This table contains 15 crystals that contain silicon. Their bulk modulus and transverse speed of sound were computed in GPAW 26.7.0 with PBE. The mean atomic mass in the table is not a result of the calculations but follows from the formula.

```
crystal	structure	bulk modulus (GPa)	transverse speed of sound (km/s)	mean atomic mass (u)
ZrPtSi	half-Heusler	154.69	2.634	104.80
TaNiSi	half-Heusler	187.43	2.722	89.24
Ru2SiGe	P2_1	188.82	3.154	75.71
Ru2SiGe	Heusler	231.84	3.051	75.71
SiSn	Imm2	51.03	2.622	73.40
Cs2SiF6	Fm-3m	16.29	1.344	45.32
Mg4SiSn	P4/mmm	47.23	3.377	40.67
FeSi2	P4/mmm	181.02	4.973	37.34
Mg6SiGe2	Immm	52.26	4.023	35.46
SnSiO4	C222_1	12.96	2.276	35.13
Si7Ge	P-4m2	85.41	4.757	33.65
Si11Ge	Cm	86.40	4.898	31.80
Mg8Si3Ge	Pm-3m	53.67	4.464	29.28
SiGeO4	I-4m2	200.25	4.890	27.45
SiC	rock salt	243.39	7.060	20.05
```

Crystals with a higher mean atomic mass tend to have a lower transverse speed of sound. An exception is found in Ru2SiGe (P2_1) and SnSiO4: the mean atomic mass of Ru2SiGe (P2_1) is higher (75.71 u against 35.13 u), yet its transverse speed of sound is higher (3.154 km/s against 2.276 km/s). For SiC a transverse speed of sound of 7.060 km/s was obtained, the highest in the set, and for Cs2SiF6 one of 1.344 km/s, the lowest.